### Computed outward shift of the neighbours and maximum shift of a host atom for germanium vacancies

Using PBEsol in VASP 6.6.1, we calculated the outward shift of the neighbours and maximum shift of a host atom of 15 germanium vacancies, and the results are collected in the table below.

```
crystal     crystal structure                                                defect  mean outward shift of neighbours (Å)  max. shift of a host atom (Å)
Si2GeC                   P3m1            Ge vacancy (site 2 of 2), cell of 31 atoms                                 −0.55                          1.771
SiGeO4                P-42_1m                          Ge vacancy, cell of 23 atoms                                  0.08                          0.111
WSiGe                    Cmmm                          Ge vacancy, cell of 35 atoms                                 −0.06                          0.247
GeO2                 P4_2/mnm                          Ge vacancy, cell of 23 atoms                                  0.07                          0.097
Si3Ge3Sn2                  Cm  Ge vacancy (next to 2 Ge and 2 Si), cell of 31 atoms                                 −0.58                          2.060
SiGe15                   P3m1          Ge vacancy (site 10 of 15), cell of 47 atoms                                 −0.44                          0.476
GePb              zinc blende                          Ge vacancy, cell of 31 atoms                                 −0.48                          0.483
Ge7Sn3                    R3m            Ge vacancy (site 2 of 7), cell of 29 atoms                                 −0.36                          0.471
Ti2Pt2SiGe                R3m                          Ge vacancy, cell of 23 atoms                                  0.03                          0.061
TiGeO4                 I4_1/a                          Ge vacancy, cell of 23 atoms                                  0.16                          0.168
Si3GeSn2                 P3m1                          Ge vacancy, cell of 23 atoms                                 −0.51                          1.169
Zr2SiGeS2               P-4m2                          Ge vacancy, cell of 23 atoms                                 −0.03                          0.083
Si3Ge3C2                  R3m            Ge vacancy (next to 1 C), cell of 31 atoms                                  0.10                          0.559
Ti2SiGe                 P-6m2                          Ge vacancy, cell of 35 atoms                                 −0.15                          0.194
SiGeN2O                    Cm                          Ge vacancy, cell of 29 atoms                                 −0.08                          0.447
```

The Ge vacancy in TiGeO4 has the largest outward shift of the neighbours in the table, 0.16 Å, and the Ge vacancy in Si3Ge3Sn2 the smallest outward shift of the neighbours, −0.58 Å. On the whole, crystals with a larger outward shift of the neighbours have a smaller maximum shift of a host atom, though the rule is not strict. One pair that breaks the pattern is the Ge vacancy in Si3Ge3C2 and the Ge vacancy in Ti2SiGe. Although the Ge vacancy in Si3Ge3C2 has a larger outward shift of the neighbours (0.10 Å, compared with −0.15 Å for the Ge vacancy in Ti2SiGe), its maximum shift of a host atom is larger (0.559 Å, compared with 0.194 Å).